### Table: maximum gap near the Fermi level, outward shift of the neighbours and maximum shift of a host atom for point defects in crystals that contain aluminium

Here we collect 8 point defects in crystals that contain aluminium and their maximum gap near the Fermi level, outward shift of the neighbours and maximum shift of a host atom. Every value was calculated with r2SCAN, using the unnamed code.

```
crystal	crystal structure	defect	max. gap near the Fermi level (eV)	mean outward shift of neighbours (Å)	max. shift of a host atom (Å)
Sc2AlInO6	R3	Al vacancy, cell of 39 atoms	3.787	0.26	0.4
BaAl2B2O7	R32	Ba vacancy, cell of 47 atoms	5.218	0.13	0.1
Al2CoO4	spinel	Co vacancy, cell of 55 atoms	1.832	0.08	0.1
Sc3AlN4	I4/mmm	N vacancy (next to 1 Al and 5 Sc), cell of 31 atoms	0.408	0.06	0.1
ZnAl2Se4	I-4	Zn vacancy, cell of 34 atoms	2.513	-0.08	0.1
Al4As3P	Amm2	Al vacancy (next to 3 As and 1 P), cell of 63 atoms	1.449	-0.09	0.1
GaAlP2	P3m1	P vacancy (next to 1 Al and 3 Ga), cell of 35 atoms	1.021	-0.15	0.2
Al2Ga3Sb4As	Imm2	Sb vacancy (site 1 of 4), cell of 49 atoms	0.659	-0.17	0.7
```

There is a rough trend that the outward shift of the neighbours is larger where the maximum gap near the Fermi level is larger. The Al vacancy in Al4As3P and the N vacancy in Sc3AlN4 do not follow this. The maximum gap near the Fermi level of the Al vacancy in Al4As3P is larger (1.449 eV versus 0.408 eV), but its outward shift of the neighbours of -0.09 Å is smaller than the 0.06 Å of the N vacancy in Sc3AlN4. The mean maximum gap near the Fermi level is 3.612 eV for the 3 crystals that contain oxygen and 1.210 eV for all other crystals in the table. In terms of maximum gap near the Fermi level, the N vacancy in Sc3AlN4 sits at the low end with 0.408 eV and the Ba vacancy in BaAl2B2O7 at the high end with 5.218 eV.